For a first look at crystals that contain indium, the table shows the effective electron mass and effective hole mass of 10 of them, as calculated with r2SCAN+D3(BJ) in VASP 6.6.1. A different method, r2SCAN, was used earlier to relax the crystal structures. Unlike the other columns, the mean atomic mass is not calculated from the crystal structure but from the formula alone.

```
crystal       structure  electron mass (mₑ)  mean atomic mass (u)  hole mass (mₑ)
Al2Ga3InAs6          Pm                0.08                    69            0.16
AlGaInSbAs2          C2                0.05                    81            0.11
Al2Ga2InAs5          Cm                0.08                    68            0.18
AlIn2As3             Pm                0.06                    80            0.13
In3SbP2           I-4m2                0.03                    88            0.08
In6AsP5            C222                0.06                    77            0.14
InI                Cmcm                0.25                   121            0.27
In3As2P            Pmm2                0.03                    88            0.08
Al2In2SbAs2P         P1                0.11                    73            0.40
AlGaInAs3            Pm                0.07                    73            0.15
```

As a general tendency, the effective hole mass is larger where the effective electron mass is larger. InI and Al2In2SbAs2P go against this. With 0.25 mₑ, InI has the larger effective electron mass (for Al2In2SbAs2P it is 0.11 mₑ), but the effective hole mass of InI, 0.27 mₑ, is smaller than that of Al2In2SbAs2P, 0.40 mₑ. One caution: these calculations can't show whether every crystal here can be made. Some are only known on paper.